For this part of the work we calculated the change in volume per atom and distance to the site's neighbours of 13 point defects in crystals that contain tellurium, using PET-OMat-S+D3(BJ) as implemented in UPET, and the results are collected in the table below.

| crystal | crystal structure | defect | change in volume (%) | mean distance to neighbours (Å) |
|---|---|---|---|---|
| BeTe | wurtzite | 12.5% Bi | 0.8 | 2.47 |
| Cd5Te4S | R3m | 8.33% Sb | -0.2 | 2.73 |
| Cd4Te3S | Pmm2 | Ga-doped, cell of 32 atoms | -0.6 | 2.66 |
| MgCd4Te4Se | Cm | 8.33% Sb | 0.1 | 2.73 |
| BiSbTe2Se | R3m | 25% As | -0.8 | 2.98 |
| Ga4TeSe3 | P3m1 | 3.7% Cl | 0.4 | 2.60 |
| InCuTeS | I2_12_12_1 | 25% Sn | 1.2 | 2.77 |
| Ga8Te2Se5S | P3m1 | 16.7% Br | -0.4 | 2.63 |
| Ga3TlGe4Te4 | Cm | Zn-doped, cell of 24 atoms | -0.9 | 2.59 |
| Sb2Te2Se | R-3m | 3.85% Ti | -0.2 | 2.71 |
| ZnCdTe2 | P-4m2 | Hg-doped, cell of 32 atoms | 0.1 | 2.82 |
| In4TeSeS2 | P3m1 | Sb-doped, cell of 32 atoms | 2.3 | 2.78 |
| Bi2Te2S | R-3m | 25% Si | -1.4 | 2.95 |

The largest change in volume per atom in the table belongs to Sb-doped In4TeSeS2 (2.3 %), and the smallest to Bi2Te2S with 25% Si (-1.4 %). Knowing the distance to the site's neighbours of a crystal in this table tells us little about its change in volume per atom.